# Notes on electron affinity, ionisation energy and minimum direct gap of sheets that contain silicon

I ran HSE06+D3 calculations in VASP for 9 sheets that contain silicon and collected their electron affinity, ionisation energy and minimum direct gap in the table below.

| crystal | form | electron affinity (eV) | ionisation energy (eV) | minimum direct gap (eV) |
|---|---|---|---|---|
| YSiTe3 | single layer | 4.52 | 6.2 | 1.85 |
| SiS2 | parallel, S over S | 4.78 | 7.0 | 2.92 |
| ScSiTe3 | 2 layers | 4.54 | 5.8 | 1.70 |
| SiBiTe3 | single layer | 3.73 | 5.7 | 2.32 |
| SiTe2 | 2 layers | 3.65 | 5.6 | 2.12 |
| InSiTe3 | 2 layers | 4.33 | 5.6 | 1.32 |
| SiSbTe3 | 4 layers | 3.86 | 5.0 | 1.20 |
| Al2Si4O11 | 2 layers | 1.91 | 8.1 | 6.22 |
| SiS | 4 layers | 4.47 | 5.4 | 0.90 |

Of all entries, Al2Si4O11 comes out with the largest minimum direct gap (6.22 eV). The smallest minimum direct gap is that of SiS, at 0.90 eV. On the whole, the ionisation energy is higher where the minimum direct gap is larger. An exception is SiBiTe3: its minimum direct gap is larger than that of YSiTe3 (2.32 eV against 1.85 eV), yet its ionisation energy is lower (5.7 eV against 6.2 eV). Among the entries, 6 crystals contain tellurium. Their mean minimum direct gap is 1.75 eV, while the others average 3.35 eV.